**Mean nearest-neighbour distance and band gap of crystals of space group P-6m2 that contain nitrogen**

This table reports calculated mean nearest-neighbour distance and band gap for 7 crystals of space group P-6m2 that contain nitrogen. The calculations used PBE+D3 in CP2K. Unlike the other quantities, the mean atomic mass is obtained from the formula rather than from the calculations.

\begin{tabular}{lrrr}
\hline
crystal & mean atomic mass (u) & mean nearest-neighbour distance (Å) & band gap (eV) \\
\hline
AlBAsN & 32 & 1.879 & 0.626 \\
ZnSnN2 & 53 & 2.037 & 0.000 \\
AlB7N8 & 13 & 1.506 & 2.657 \\
InBPN & 43 & 1.980 & 0.000 \\
ZnSiN2 & 30 & 1.834 & 0.000 \\
ZnGeN2 & 42 & 1.908 & 0.000 \\
GaBPN & 31 & 1.852 & 0.453 \\
\hline
\end{tabular}

Without exception, the order of the crystals by mean atomic mass matches their order by mean nearest-neighbour distance. For ZnSiN2 1.834 Å, ZnGeN2 1.908 Å, ZnSnN2 2.037 Å, which differ only in one element taken down a group, the mean nearest-neighbour distance grows steadily.